Using r2SCAN in VASP 6.6.1, we calculated the density and band gap of 9 crystals that contain scandium, and the results are listed below.

| crystal | density (g/cm³) | band gap (eV) |
|---|---|---|
| LuSc2N3 (Immm) | 7.0 | 0.25 |
| LaSc5Al2O12 (Cm) | 4.3 | 4.37 |
| Sc2AlGaN4 (Cm) | 4.9 | 1.41 |
| La2ScTiO6 (Fm-3m) | 6.1 | 0.00 |
| Sc4GaN5 (I4/m) | 4.8 | 0.96 |
| ScPbBiTe4 (I-4m2) | 6.6 | 0.00 |
| SrLaScO4 (I4mm) | 5.4 | 3.78 |
| Sc2AgAsSe2 (I-4m2) | 4.3 | 1.28 |
| ScGa2 (P6/mmm) | 5.8 | 0.00 |

In most cases, the crystals with a larger band gap show a lower density. Exceptions exist. For LuSc2N3, the band gap is 0.25 eV and the density 7.0 g/cm³, for La2ScTiO6 they are 0.00 eV and 6.1 g/cm³, so the band gap of LuSc2N3 is larger while its density is higher. A further exception is SrLaScO4 compared with Sc4GaN5. Its band gap is larger, 3.78 eV against 0.96 eV, but its density of 5.4 g/cm³ is higher than the 4.8 g/cm³ of Sc4GaN5.

Calculations of this kind say nothing about whether all these crystals can be made. Some of them exist only as predictions.